### Films that contain molybdenum: density of states near the Fermi level, work function and surface energy

Here are 16 films that contain molybdenum. The columns show density of states near the Fermi level, work function and surface energy. These are calculated values. The method is PBE, and the program is VASP.

| crystal | crystal structure | film | DOS within 0.2 eV of the Fermi level (states/eV per atom) | work function (eV) | surface energy (J/m²) |
|---|---|---|---|---|---|
| Al5Mo(10-10) | P6_322 | 12.8 Å | 0.35 | 4.1 | 1.9 |
| W2MoSi6(110) | C2/m | 8.5 Å | 0.38 | 4.6 | 2.3 |
| MoB2(11-20) | R-3m | 7.5 Å | 0.45 | 4.8 | 3.0 |
| HfMoN2(11-20) | P-6m2 | 8.9 Å | 0.46 | 4.0 | 2.0 |
| WMoSi4(010) | Cmmm | 7.9 Å | 0.49 | 4.4 | 2.3 |
| Ga5Mo2(100) | P4/mbm | 9.1 Å | 0.53 | 4.4 | 1.4 |
| W3MoSi8(010) | Cmmm | 7.9 Å | 0.55 | 4.5 | 2.4 |
| MoAs(010) | Pnma | 10.1 Å | 0.73 | 4.3 | 1.5 |
| W2Mo5(110) | C2/m | 13.0 Å | 0.74 | 4.4 | 3.1 |
| HfMoC(11-20) | P3m1 | 7.8 Å | 0.78 | 3.4 | 2.7 |
| Ni3Mo(100) | Pmmn | 4.2 Å | 0.89 | 5.0 | 2.1 |
| PtMo(100) | Pmma | 9.0 Å | 0.96 | 5.1 | 2.2 |
| IrMo(110) | Pmma | 8.2 Å | 0.97 | 4.4 | 3.1 |
| RuMo(11-20) | R-3m | 8.3 Å | 1.07 | 4.2 | 2.5 |
| TiMo(010) | Cmmm | 9.3 Å | 1.20 | 4.6 | 2.1 |
| ReMo(10-10) | R-3m | 4.8 Å | 1.22 | 4.4 | 2.8 |

PtMo(100) has the largest work function in the table, at 5.1 eV. HfMoC(11-20) has the smallest, at 3.4 eV. There is no clear trend between the work function and the density of states near the Fermi level. High and low values are mixed.